# Effective hole mass, minimum direct gap and effective electron mass of crystals that contain yttrium

Collected here are 11 crystals that contain yttrium together with their effective hole mass, minimum direct gap and effective electron mass, as calculated in GPAW with GLLB-SC. The crystal structures had been relaxed beforehand with a different method, PBE. The column with the mean atomic mass comes from the formula of each crystal, not from the calculations.

```
crystal	structure	hole mass (mₑ)	minimum direct gap (eV)	electron mass (mₑ)	mean atomic mass (u)
Y2O3	R-3c	2.546	8.261	0.495	45.2
YAl3Ga2N6	P3m1	1.266	3.655	0.269	32.8
Y2O3	P-3m1	1.114	7.570	0.898	45.2
YAl4BN6	P3m1	0.977	4.272	0.472	24.3
Cs2YAgCl6	Fm-3m	0.946	6.866	0.498	67.5
Na2YAuCl6	Fm-3m	0.870	4.293	0.476	54.5
RbYS2	R-3m	0.705	5.195	0.623	59.6
KYS2	R-3m	0.699	5.223	0.629	48.0
NaYS2	R-3m	0.693	5.159	0.588	44.0
YScIn2N4	Fmmm	0.601	2.365	0.219	52.4
Y4MgZnSe8	F-43m	0.512	1.843	0.270	76.9
```

The largest minimum direct gap belongs to Y2O3 (R-3c) (8.261 eV) and the smallest to Y4MgZnSe8 (1.843 eV). Crystals with a larger effective electron mass tend to have a larger minimum direct gap as well. RbYS2 and Y2O3 (R-3c) provide a counterexample. The effective electron mass of RbYS2 is larger (0.623 mₑ against 0.495 mₑ), but the minimum direct gap of RbYS2 is smaller (5.195 eV against 8.261 eV).